# Calculated mean nearest-neighbour distance and formation energy of crystals of space group Imm2 that contain oxygen

Given below are mean nearest-neighbour distance and formation energy of 9 crystals of space group Imm2 that contain oxygen, as calculated with SevenNet-l3i5 using SevenNet 0.13.0. Mean atomic masses are taken from the formulas, not from the calculations.

| crystal | mean nearest-neighbour distance (Å) | formation energy (eV/atom) | mean atomic mass (u) |
|---|---|---|---|
| Sr6SiGeO2 | 2.69 | -1.373 | 65.8 |
| BaCaZr2O6 | 2.20 | -3.203 | 45.6 |
| HfIn2Cu2SnO8 | 2.06 | -1.532 | 55.9 |
| Al4AgAu3O8 | 1.98 | -1.915 | 58.4 |
| NaTi2O4 | 1.96 | -2.694 | 26.1 |
| ScAl2InO6 | 1.94 | -2.690 | 31.0 |
| HfSi2SnO8 | 1.82 | -2.453 | 40.1 |
| Na2LiN3O6 | 1.55 | -0.896 | 15.9 |
| LiNO2 | 1.51 | -0.897 | 13.2 |

The mean nearest-neighbour distance ranges from 1.51 Å for LiNO2 to 2.69 Å for Sr6SiGeO2. A larger mean nearest-neighbour distance mostly goes with a higher mean atomic mass here. The trend is not followed by BaCaZr2O6 and Al4AgAu3O8. The mean nearest-neighbour distance of BaCaZr2O6 is larger (2.20 Å, against 1.98 Å for Al4AgAu3O8), while the mean atomic mass of BaCaZr2O6, at 45.6 u, is lower than the 58.4 u of Al4AgAu3O8. With almost equal mean nearest-neighbour distance, 1.98 Å for Al4AgAu3O8 and 1.96 Å for NaTi2O4, the two still differ clearly in mean atomic mass (58.4 u and 26.1 u).